**Crystals of space group R-3m that contain oxygen: elastic constant C33 and density**

This table collects 9 crystals of space group R-3m that contain oxygen together with their elastic constant C33 and density. The values come from calculations with SevenNet-0, run in SevenNet. One column is different from the rest: the mean atomic mass follows from the formula and is not a calculated result.

| crystal | C33 (GPa) | mean atomic mass (u) | density (g/cm³) |
|---|---|---|---|
| In2TeO | 58.51 | 93.3 | 7.2 |
| Eu2SeO | 96.69 | 99.7 | 7.4 |
| Ba2Pt3O8 | 103.60 | 76.0 | 7.9 |
| Ca2AuBrO2 | 118.96 | 64.8 | 5.2 |
| Mg2GaIn3O8 | 221.98 | 42.2 | 5.5 |
| Sc3Zn2AlO8 | 260.97 | 30.0 | 4.3 |
| Zr2CO | 270.73 | 52.6 | 6.9 |
| MgHgO2 | 401.60 | 64.2 | 7.7 |
| AlInCu2O4 | 451.16 | 41.6 | 5.7 |

The highest elastic constant C33 belongs to AlInCu2O4 (451.16 GPa), and the lowest to In2TeO (58.51 GPa). Crystals with a higher elastic constant C33 mostly have a lower mean atomic mass. Here is one case that does not fit: the elastic constant C33 is 401.60 GPa for MgHgO2 and 221.98 GPa for Mg2GaIn3O8, while the mean atomic mass is 64.2 u for MgHgO2 and 42.2 u for Mg2GaIn3O8, so MgHgO2 has the higher mean atomic mass of the two.